# Calculated electronic permittivity and formation energy for crystals of space group R3 that contain oxygen

For 16 crystals of space group R3 that contain oxygen, the electronic permittivity and formation energy were obtained from r2SCAN calculations carried out in the unnamed plane-wave code, and the results are compiled below. It is not shown by such calculations that all of these crystals can be produced, and several are known only from theory.

\begin{tabular}{lrr}
\hline
crystal & electronic relative permittivity & formation energy (eV/atom) \\
\hline
CaMgSn2O6 & 3.61 & -2.3844 \\
GaIn3O6 & 4.40 & -1.8671 \\
MgTiZnSnO6 & 4.40 & -2.4648 \\
YIn3O6 & 4.25 & -2.3174 \\
AlIn3O6 & 4.13 & -2.1545 \\
ScIn3O6 & 4.36 & -2.3185 \\
NaLiNb2O6 & 4.77 & -2.7456 \\
MgSc2HfO6 & 4.07 & -3.6224 \\
TiZn2SnO6 & 4.83 & -2.1624 \\
Mg2TiSnO6 & 4.04 & -2.7497 \\
ZnIn2SnO6 & 4.37 & -1.7723 \\
NaZr2BiO6 & 4.76 & -2.8184 \\
Mg2GeSnO6 & 3.49 & -2.2843 \\
Li2TaNbO6 & 4.80 & -2.8699 \\
MgHfAl2O6 & 3.52 & -3.3217 \\
SrCaTi2O6 & 4.34 & -3.3674 \\
\hline
\end{tabular}

The formation energy and the electronic permittivity of the listed crystals do not appear to be correlated in any clear way. For the 5 crystals that contain indium, the formation energy averages -2.0860 eV/atom, against -2.7992 eV/atom for all other entries. With -1.7723 eV/atom, the formation energy of ZnIn2SnO6 is the highest in the set. The lowest formation energy, -3.6224 eV/atom, is calculated for MgSc2HfO6.